### Point defects in crystals that contain iodine and their outward shift of the neighbours, gap between filled and empty levels and defect formation energy

Here we compare 7 point defects in crystals that contain iodine. For each, the table gives the outward shift of the neighbours, gap between filled and empty levels and defect formation energy. These were calculated with rev-vdW-DF2, using VASP.

| crystal | crystal structure | defect | mean outward shift of neighbours (Å) | gap between filled and empty levels (eV) | defect formation energy (eV) |
|---|---|---|---|---|---|
| MoAsI | P6_3mc | I-on-As antisite, cell of 24 atoms | 0.20 | 0.000 | 0.2 |
| BiI | C2/m | I vacancy (site 1 of 2), cell of 23 atoms | -0.40 | 0.000 | 1.3 |
| SbSI | Pnma | Sb-on-S antisite, cell of 24 atoms | 0.08 | 0.000 | 1.8 |
| Ge3I4Br2 | P-3m1 | I vacancy (site 2 of 2), cell of 35 atoms | -0.20 | 0.083 | 2.6 |
| BiSI | Pnma | Bi vacancy, cell of 23 atoms | -0.99 | 0.101 | 3.1 |
| NiIBr | R3m | I-on-Br antisite, cell of 24 atoms | 0.04 | 0.105 | 0.3 |
| Mg3ICl5 | P31m | Mg-on-Cl antisite (site 1 of 2), cell of 27 atoms | -0.40 | 0.419 | 5.5 |

A higher defect formation energy usually means a smaller outward shift of the neighbours in this table. The link is a tendency, not an exact one. One exception is the I vacancy in Ge3I4Br2 against the I vacancy in BiI. The I vacancy in Ge3I4Br2 has the higher defect formation energy (2.6 eV against 1.3 eV). Yet its outward shift of the neighbours is larger: -0.20 Å against -0.40 Å.